# Crystals that contain nitrogen: density and volume per atom

The data set covers 7 crystals that contain nitrogen. Their density and volume per atom are computed values, from PET-MAD-S 1.6 calculations run in UPET. The column giving mean atomic mass is obtained from each formula and is not an outcome of the calculations.

| crystal | mean atomic mass (u) | density (g/cm³) | volume per atom (Å³) |
|---|---|---|---|
| Zr2TaNbN4 (Pmm2) | 64.04 | 9.42 | 11.29 |
| Zr2Nb6C3N5 (P3m1) | 52.87 | 7.46 | 11.77 |
| Al2GaInN4 (P-42m) | 36.82 | 5.17 | 11.83 |
| Y3Si6N11 (P4bm) | 29.47 | 4.13 | 11.85 |
| WMo3N2 (Imm2) | 83.28 | 11.39 | 12.14 |
| AlGa3In2N6 (Cm) | 45.82 | 6.08 | 12.51 |
| AlIn2AsN4 (Pm) | 48.45 | 5.75 | 13.98 |

Sorting by volume per atom does not bring the values of density into any recognisable order. Density equals the mean atomic mass divided by the volume per atom. With the mass in u and the volume in Å³, multiplying by 1.6605 gives g/cm³.